For 7 crystals that contain strontium, the density and minimum direct gap were calculated with PBEsol using Quantum ESPRESSO, and the results are collected in the table.

| crystal | structure | density (g/cm³) | minimum direct gap (eV) |
|---|---|---|---|
| Sr2TaInO6 | I4/m | 7.1 | 4.260 |
| Sr2ZrHfO6 | Pmm2 | 6.4 | 3.833 |
| SrZrO3 | Pnma | 5.5 | 3.788 |
| BaSrTi2O6 | Pmm2 | 5.7 | 2.183 |
| Sr2VGaO6 | Fm-3m | 5.8 | 1.599 |
| SrCa3Zn2P4 | Amm2 | 3.0 | 0.258 |
| NaSr2AsCl2 | P-6m2 | 3.3 | 0.165 |

- Sr2TaInO6 gave the highest density of all the crystals listed (7.1 g/cm³), and SrCa3Zn2P4 gave the lowest density (3.0 g/cm³).
- A higher density tended to go with a larger minimum direct gap in this set.
- Comparing Sr2VGaO6 with SrZrO3 went against the tendency: the density of Sr2VGaO6 was higher (5.8 g/cm³ against 5.5 g/cm³), yet its minimum direct gap was smaller (1.599 eV against 3.788 eV).